## The maximum atomic spin moments of crystals of space group Fm-3m

None of the numbers in this table were measured. They are the maximum atomic spin moments of 7 crystals of space group Fm-3m, computed with TPSS in VASP 6.6.1. The mean atomic mass in the table is not a result of the calculations. It follows directly from the chemical formula.

```
crystal    max. spin moment of an atom (μB)  mean atomic mass (u)
GaFe3                                   2.4                  59.3
Ba2AlOsO6                               1.9                  58.8
Fe3Si                                   2.5                  48.9
AlFe3                                   2.3                  48.6
K2TaRuO6                                1.3                  45.6
K2HfRuO6                                0.8                  45.4
HfVF6                                   2.6                  42.9
```

Among these crystals, no consistent link between the maximum atomic spin moment and the mean atomic mass stands out. On average, the maximum atomic spin moment is 1.3 μB for the 3 crystals that contain oxygen and 2.5 μB for the remaining ones.